This table lists the heat capacity at 300 K, Young's modulus, linear thermal expansion coefficient at 300 K and volume per atom of 20 crystals that contain platinum. The values were calculated with PET-OMAD-S in UPET.

<table>
<tr><th>crystal</th><th>structure</th><th>isobaric heat capacity at 300 K (J/(K·mol of atoms))</th><th>Young's modulus (GPa)</th><th>linear thermal expansion at 300 K (×10⁻⁶/K)</th><th>volume per atom (Å³)</th></tr>
<tr><td>CoPtO2</td><td>R-3m</td><td>17.70</td><td>274</td><td>5.12</td><td>10.07</td></tr>
<tr><td>PtSnO4</td><td>P2/m</td><td>18.47</td><td>227</td><td>5.26</td><td>11.48</td></tr>
<tr><td>Al3PtRhIr</td><td>P4mm</td><td>23.12</td><td>199</td><td>10.36</td><td>13.62</td></tr>
<tr><td>PtRu3</td><td>Cu3Au type</td><td>24.01</td><td>497</td><td>7.72</td><td>13.70</td></tr>
<tr><td>VPt</td><td>P4/mmm</td><td>23.65</td><td>387</td><td>7.91</td><td>13.75</td></tr>
<tr><td>ZnPt3</td><td>Cu3Au type</td><td>24.63</td><td>189</td><td>9.90</td><td>14.52</td></tr>
<tr><td>TiPtSi</td><td>Pnma</td><td>22.52</td><td>232</td><td>8.73</td><td>14.54</td></tr>
<tr><td>PtW</td><td>Pmma</td><td>24.27</td><td>381</td><td>6.25</td><td>15.05</td></tr>
<tr><td>Ti3Pt</td><td>Pm-3n</td><td>23.62</td><td>192</td><td>9.27</td><td>15.43</td></tr>
<tr><td>AuPt3</td><td>Cu3Au type</td><td>24.68</td><td>114</td><td>8.65</td><td>15.46</td></tr>
<tr><td>Al3Pt</td><td>P-6m2</td><td>23.41</td><td>72</td><td>13.66</td><td>15.57</td></tr>
<tr><td>AgPt</td><td>P-3m1</td><td>24.69</td><td>163</td><td>10.74</td><td>15.66</td></tr>
<tr><td>TaPt</td><td>P4/mmm</td><td>24.48</td><td>310</td><td>7.69</td><td>15.86</td></tr>
<tr><td>Pt3Pb</td><td>Cu3Au type</td><td>25.49</td><td>130</td><td>14.21</td><td>16.85</td></tr>
<tr><td>HfPt</td><td>Cmcm</td><td>24.63</td><td>168</td><td>8.00</td><td>18.27</td></tr>
<tr><td>ZrPtSi</td><td>half-Heusler</td><td>23.04</td><td>156</td><td>6.42</td><td>18.68</td></tr>
<tr><td>ScPtSb</td><td>half-Heusler</td><td>23.93</td><td>137</td><td>8.56</td><td>20.95</td></tr>
<tr><td>PtPb</td><td>NiAs type</td><td>25.81</td><td>61</td><td>19.22</td><td>21.96</td></tr>
<tr><td>PtSn2</td><td>fluorite</td><td>24.87</td><td>41</td><td>12.69</td><td>22.35</td></tr>
<tr><td>Y3ScPt4Sb4</td><td>P-43m</td><td>24.29</td><td>132</td><td>9.27</td><td>22.66</td></tr>
</table>

The table spans values of the volume per atom from 10.07 Å³ to 22.66 Å³. The top value is found for Y3ScPt4Sb4. The bottom value is found for CoPtO2. In most cases, a higher Young's modulus goes with a smaller volume per atom. The trend does not hold for TaPt and ZnPt3. TaPt has a Young's modulus of 310 GPa, while ZnPt3 has 189 GPa. However, TaPt has a volume per atom of 15.86 Å³, which is larger than the 14.52 Å³ of ZnPt3.